Crystals with the cubic perovskite structure and their elastic constant C44 and bulk modulus

The table lists the elastic constant C44 and bulk modulus of 6 crystals with the cubic perovskite structure. All values were calculated with SevenNet-0 in SevenNet.

```
crystal,C44 (GPa),bulk modulus (GPa)
RbCdF3,16.6,54.04
RbHgF3,10.3,44.81
SrHfO3,80.2,167.81
KMgF3,44.1,68.89
KCdF3,12.9,53.41
RbZnF3,33.0,66.46
```

SrHfO3 has the highest elastic constant C44 here, 80.2 GPa. RbHgF3 has the lowest, 10.3 GPa. Rank the crystals by elastic constant C44. The ranking by bulk modulus comes out exactly the same. The 3 crystals that contain rubidium have a mean elastic constant C44 of 20.0 GPa. The others have a mean of 45.7 GPa.